Here we give the minimum direct gap and lattice parameter c for 8 crystals with the wurtzite structure. These are calculated values, obtained with RPBE in SIESTA.

```
crystal  minimum direct gap (eV)   c (Å)
CdTe                         0.8  7.7046
GaP                          1.3  6.4854
BP                           2.8  5.3478
GaN                          1.7  5.2999
MgO                          3.2  5.1643
SiC                          4.0  5.1083
AlN                          4.1  5.0409
BN                           8.3  4.2367
```

Where the minimum direct gap is larger, the lattice parameter c is usually smaller. Compare BP and GaN. The minimum direct gap of BP (2.8 eV) is larger than that of GaN (1.7 eV), but the lattice parameter c of BP (5.3478 Å) is larger than that of GaN (5.2999 Å). The lattice parameter c ranges from 4.2367 Å for BN to 7.7046 Å for CdTe.